Computed electron affinity, ionisation energy and minimum direct gap for a set of films with (100) faces

The following table contains calculated electron affinity, ionisation energy and minimum direct gap for 15 films with (100) faces. All calculations used revTPSS and were run in VASP 6.6.1. The atomic positions and cell parameters used were those obtained from a previous PBE relaxation.

| crystal | crystal structure | film | electron affinity (eV) | ionisation energy (eV) | minimum direct gap (eV) |
|---|---|---|---|---|---|
| NaBiS2(100) | Fdd2 | 8.1 Å | 3.0 | 4.885 | 2.047 |
| Al2SbAs(100) | P-4m2 | 14.8 Å | 4.4 | 4.948 | 1.063 |
| Al3As2N(100) | I-4m2 | 3.8 Å | 3.8 | 4.958 | 1.132 |
| HfO2(100) | P4_2/nmc | 9.0 Å | 1.7 | 4.997 | 3.442 |
| ZrO2(100) | P4_2/nmc | 9.1 Å | 2.0 | 5.034 | 3.187 |
| AlIn2N3(100) | – | 10 Å, In at the surface | 4.3 | 5.142 | 0.814 |
| Cd3TeSeS(100) | Imm2 | 8.9 Å | 4.2 | 5.477 | 1.315 |
| GeSe2(100) | Fdd2 | 12.7 Å | 4.2 | 5.491 | 1.268 |
| BaSrZrHfO6(100) | I-4 | 11.7 Å | 2.0 | 5.761 | 3.815 |
| AlBiO3(100) | C2/m | 11.8 Å | 3.4 | 5.908 | 2.644 |
| CsAuBr3(100) | I4/mmm | 15.9 Å | 5.1 | 6.257 | 1.155 |
| ZrTiO4(100) | P2_1 | 9.9 Å | 4.6 | 7.276 | 2.697 |
| SiO2(100) | P4_12_12 | 12.7 Å | 4.8 | 7.284 | 2.493 |
| HfGeO4(100) | Cmmm | 9.8 Å | 7.0 | 7.703 | 0.681 |
| GeSnO4(100) | Cmmm | 13.1 Å | 7.2 | 8.034 | 0.808 |

The values of minimum direct gap span the interval between 0.681 eV, for HfGeO4(100), and 3.815 eV, for BaSrZrHfO6(100). In most cases, a crystal whose electron affinity is larger has a minimum direct gap that is smaller.

The trend does not hold for ZrTiO4(100) and Al3As2N(100). The electron affinity is larger for ZrTiO4(100) (4.6 eV) than for Al3As2N(100) (3.8 eV), but the minimum direct gap of ZrTiO4(100), 2.697 eV, is larger than the 1.132 eV of Al3As2N(100). Of the crystals listed, 3 contain zirconium. Their minimum direct gap averages 3.233 eV, whereas the remaining crystals average 1.572 eV.